The table below lists the mean nearest-neighbour distance and ionisation energy of 13 films with (001) faces that contain oxygen, all calculated with PBE in CP2K.

```
crystal	crystal structure	film	mean nearest-neighbour distance (Å)	ionisation energy (eV)
LuTaO4(001)	P2/c	7.9 Å	1.93	6.286
RhO2(001)	rutile	6.2 Å	1.91	5.601
Mg2CdO3(001)	–	7 Å, Mg at the surface	2.24	4.657
GeO2(001)	rutile	4.3 Å	1.80	6.947
ZrSiO4(001)	I4_1/a	13.3 Å	1.75	7.539
MgO(001)	rock salt	6.3 Å	2.14	5.041
Ba2PbO4(001)	I4/mmm	13.4 Å	2.36	3.901
ScAlO3(001)	Pnma	9.9 Å	1.93	6.417
ZnO(001)	rock salt	6.4 Å	2.15	5.204
Ca2MgO3(001)	–	14 Å, Mg at the surface	2.27	5.428
SrSnO3(001)	Pnma	5.8 Å	2.11	5.267
PbCO3(001)	Pnma	4.3 Å	1.53	5.746
CaWO4(001)	I4_1/a	8.6 Å	1.90	7.670
```

The highest ionisation energy in the table was found for CaWO4(001) (7.670 eV), the lowest ionisation energy for Ba2PbO4(001) (3.901 eV). A higher ionisation energy tended to go with a smaller mean nearest-neighbour distance in this set. Comparing Ca2MgO3(001) with MgO(001) went against the tendency: the ionisation energy of Ca2MgO3(001) was higher (5.428 eV against 5.041 eV), yet its mean nearest-neighbour distance was larger (2.27 Å against 2.14 Å). We compared the 3 crystals that contain magnesium with the rest: their mean ionisation energy was 5.042 eV, compared with 6.058 eV for the others.